Calculated quantities: band gaps. Set: 15 crystals that contain sulfur. Method: WC. Program: FLEUR. The crystal structures were relaxed beforehand with PBE. Mean atomic mass is listed for reference. It is determined by the formula and not by the calculations.

| crystal | structure | band gap (eV) | mean atomic mass (u) |
|---|---|---|---|
| Pb4Te3S | Cmmm | 0.000 | 155 |
| Pt3SnPbTeS | R3m | 0.000 | 153 |
| Hg4Te3S | Cmmm | 0.000 | 152 |
| Pb4Se3S | Pm-3m | 0.226 | 137 |
| Hg2SeS | P3m1 | 0.000 | 128 |
| Pb4SeS3 | Pm-3m | 0.313 | 125 |
| HgSnTeS | R3m | 0.000 | 120 |
| SnPb6S7 | R-3m | 0.211 | 113 |
| La4Se3S | Pm-3m | 0.000 | 103 |
| Zn4Te2SeS | P3m1 | 0.245 | 78 |
| Cd4SeS3 | Pm-3m | 0.000 | 78 |
| Lu2ZnS4 | spinel | 0.577 | 78 |
| MgCd3SeS3 | P3m1 | 1.207 | 67 |
| Cs2Ga2SO3 | R-3m | 1.776 | 61 |
| CaS | rock salt | 2.262 | 36 |

On the whole, mean atomic mass decreases as band gap increases. Entries with a larger band gap mostly show a lower mean atomic mass. Compare Pb4Se3S (band gap 0.226 eV, mean atomic mass 137 u) with La4Se3S (band gap 0.000 eV, mean atomic mass 103 u). Here the crystal with the larger band gap has the higher mean atomic mass. Pb4SeS3 and Cd4SeS3 also run counter to the tendency. Of the two, Pb4SeS3 has the larger band gap (0.313 eV versus 0.000 eV), while its mean atomic mass is higher (125 u versus 78 u).